Crystals that contain nitrogen and their calculated minimum optical phonon frequency, longitudinal speed of sound and maximum zone-centre phonon frequency without LO shift

The table lists the minimum optical phonon frequency, longitudinal speed of sound and maximum zone-centre phonon frequency without LO shift of 11 crystals that contain nitrogen. All values were calculated with PET-MAD-S 1.6+D3(BJ) in UPET 0.3.1.

| crystal | structure | min. optical phonon at Γ (cm⁻¹) | longitudinal speed of sound (km/s) | max. phonon at Γ, no LO shift (cm⁻¹) |
|---|---|---|---|---|
| YSc4N5 | I4/m | 211.7 | 9.125 | 575 |
| YScN2 | P4/nmm | 136.2 | 8.169 | 623 |
| YSc2N3 | P-3m1 | 152.4 | 8.671 | 645 |
| GaIn4N5 | R3m | 52.8 | 5.752 | 675 |
| YScGaN3 | Pmmm | -160.1 | 7.502 | 687 |
| Y2Sc3Al2N7 | R3m | 90.2 | 8.853 | 713 |
| AlN | wurtzite | 248.9 | 10.558 | 741 |
| YSc2Al2N5 | R-3m | 107.0 | 9.218 | 745 |
| AlBPN | P3m1 | 196.7 | 10.355 | 810 |
| HfSi4GeN8 | F-43m | 186.9 | 8.598 | 1059 |
| AgC2N3 | Cmcm | 21.7 | 3.192 | 2330 |

At 10.558 km/s, the longitudinal speed of sound of AlN is the highest in the set. At 3.192 km/s, that of AgC2N3 is the lowest. Crystals with a higher longitudinal speed of sound tend to have a higher minimum optical phonon frequency. The trend does not hold for YSc2Al2N5 relative to HfSi4GeN8. The longitudinal speed of sound is higher for YSc2Al2N5 (9.218 km/s) than for HfSi4GeN8 (8.598 km/s). The minimum optical phonon frequency of YSc2Al2N5 (107.0 cm⁻¹) is nonetheless lower than that of HfSi4GeN8 (186.9 cm⁻¹). Averaged over the 4 crystals that contain aluminium, the longitudinal speed of sound is 9.746 km/s. For the rest of the table the mean is 7.287 km/s. Negative entries in the phonon table stand for imaginary frequencies. An imaginary frequency means that the structure is unstable in the form given.